Using PBEsol in CP2K, we calculated the effective electron mass, density and minimum direct gap of 6 crystals of space group I4/mmm, and the results are listed below.

| crystal | electron mass (mₑ) | density (g/cm³) | minimum direct gap (eV) |
|---|---|---|---|
| SnPb4Te5 | 0.12 | 7.71 | 0.437 |
| Ba2SnO4 | 0.35 | 6.39 | 2.496 |
| K2MgH4 | 0.38 | 1.75 | 3.132 |
| Sr4Hf3O10 | 0.48 | 7.17 | 3.973 |
| Li3Cl2F | 0.53 | 2.16 | 6.138 |
| Sn2Pb3O7 | 0.63 | 8.92 | 1.904 |

At the top end of the density range sits Sn2Pb3O7 with 8.92 g/cm³, and at the bottom end sits K2MgH4 with 1.75 g/cm³. On the whole, minimum direct gap and density pull in opposite directions here: where the minimum direct gap is larger, the density is usually lower. Exceptions exist. Take Sr4Hf3O10: its minimum direct gap, 3.973 eV, is larger than that of Ba2SnO4, 2.496 eV. Yet its density, 7.17 g/cm³, is higher than that of Ba2SnO4, 6.39 g/cm³. Of the crystals listed, 3 contain tin. Their mean density is 7.67 g/cm³, while the others have a mean of 3.69 g/cm³.